Calculated values of density of states near the Fermi level, defect formation energy and maximum shift of a host atom are given below for 18 point defects in crystals that contain sulfur. All calculations used PBEsol and were run in the unnamed plane-wave code.

```
crystal     crystal structure                                                     defect  DOS within 0.4 eV of the Fermi level (states/eV per atom)  defect formation energy (eV)  max. shift of a host atom (Å)
Cd2SeS                 P4/mmm                                S vacancy, cell of 31 atoms                                                       0.12                           1.7                          0.155
Re3MoTe4S4                R3m                          Re interstitial, cell of 49 atoms                                                       0.21                           4.0                          1.308
Y2CS                     R-3m                                S vacancy, cell of 27 atoms                                                       0.21                           4.4                          0.046
Hf3As2S3                P-62m                         As-on-S antisite, cell of 24 atoms                                                       0.24                           2.0                          0.160
Nb4VS8               P6_3/mmc                           S interstitial, cell of 27 atoms                                                       0.27                           2.4                          0.328
CrCoS2Br2                   –    Br-on-S antisite (site 2 of 2), sheet, cell of 36 atoms                                                       0.32                           0.8                          0.201
TaAgS3                   Cmcm                               Ta vacancy, cell of 29 atoms                                                       0.32                           5.7                          0.482
Cu3AsS4                 P-43m                                S vacancy, cell of 31 atoms                                                       0.36                           1.0                          0.619
SnSb2Te2S2               R-3m                               Sb vacancy, cell of 27 atoms                                                       0.37                           0.5                          0.313
VWS4                        –   S vacancy (next to 2 V and 1 W), sheet, cell of 35 atoms                                                       0.40                           2.2                          0.474
NbW2S6                      –  S vacancy (next to 1 Nb and 2 W), sheet, cell of 26 atoms                                                       0.42                           3.2                          0.084
Re3SnTe4S4                R3m                 S vacancy (next to 2 Re), cell of 23 atoms                                                       0.43                           2.6                          1.188
TaWMoS6                     –  S vacancy (next to 1 Ta and 2 W), sheet, cell of 26 atoms                                                       0.43                           3.2                          0.070
Nb3S4                  P6_3/m                  S vacancy (6-fold site), cell of 27 atoms                                                       0.46                           3.4                          0.048
ZnCuS2                  P-4m2                                S vacancy, cell of 31 atoms                                                       0.49                           1.3                          0.550
TaTeS                   F-43m                               Ta vacancy, cell of 23 atoms                                                       0.51                           2.4                          0.541
Co5NiS8                 F-43m                 Co vacancy (6-fold site), cell of 27 atoms                                                       0.60                           2.6                          0.079
GdS                 rock salt                               Gd vacancy, cell of 31 atoms                                                       0.85                           2.3                          0.011
```

Comparing maximum shift of a host atom with density of states near the Fermi level across the table shows no obvious pattern.